## Results for crystals of space group Pm: density, lattice parameter b and mean nearest-neighbour distance

The table lists the density, lattice parameter b and mean nearest-neighbour distance of 10 crystals of space group Pm. All values were calculated with PET-MAD-S 1.6+D3(BJ) in UPET 0.3.1.

```
crystal        density (g/cm³)  b (Å)  mean nearest-neighbour distance (Å)
Bi4Sb4Te5Se6S             6.80   4.19                                2.924
Bi4Te3Se2S                7.48   4.26                                2.906
GaInTe2                   5.58   4.18                                2.642
In4TeS3                   5.49   4.07                                2.572
W2Mo2Te5S3                7.77   3.38                                2.532
GaInSe2                   5.33   3.87                                2.496
Zn4Se3S                   5.10   3.93                                2.385
Y3Sc2InN6                 5.86   3.34                                2.299
ZnSnO2                    5.49   4.06                                2.032
Si3Ge3N8                  4.38   2.98                                1.753
```

In most pairs of crystals, the one with the larger mean nearest-neighbour distance also has the larger lattice parameter b. W2Mo2Te5S3 and ZnSnO2 break the tendency. With 2.532 Å, the mean nearest-neighbour distance of W2Mo2Te5S3 is larger than the 2.032 Å of ZnSnO2. Its lattice parameter b, 3.38 Å, is smaller than the 4.06 Å of ZnSnO2. The mean lattice parameter b is 4.06 Å for the 4 crystals that contain selenium. It is 3.67 Å for the remaining ones. The lattice parameter b is largest for Bi4Te3Se2S and smallest for Si3Ge3N8. The values are 4.26 Å and 2.98 Å.